**Crystals that contain aluminium: minimum direct gaps**

For 10 crystals that contain aluminium, the minimum direct gaps shown below come from calculations with LDA, run in PySCF. The structures themselves come from an earlier relaxation with PBE. Mean atomic mass comes straight from the formula rather than from the calculations.

```
crystal            mean atomic mass (u)  minimum direct gap (eV)
AlIn2P3 (P3m1)                    58.26                      0.8
ScAlInN3 (P3m1)                   38.13                      2.1
AlIn2As2P (Cm)                    72.91                      0.3
K2AlAgCl6 (Fm-3m)                 42.57                      1.7
AlBPN (P3m1)                      20.69                      1.3
SrTiAl2O6 (R32)                   28.54                      1.9
GaAlN2 (P3m1)                     31.18                      2.7
Al2InP3 (P3m1)                    43.62                      1.5
AlAgSe2 (I-42d)                   73.20                      0.7
Al4As3P (Amm2)                    45.46                      1.5
```

GaAlN2 tops the list for minimum direct gap with 2.7 eV, while AlIn2As2P comes last with 0.3 eV. By and large, the larger the minimum direct gap, the lower the mean atomic mass. Not every pair fits. With a minimum direct gap of 2.1 eV, ScAlInN3 is ahead of AlBPN at 1.3 eV, but its mean atomic mass of 38.13 u is higher than the 20.69 u of AlBPN.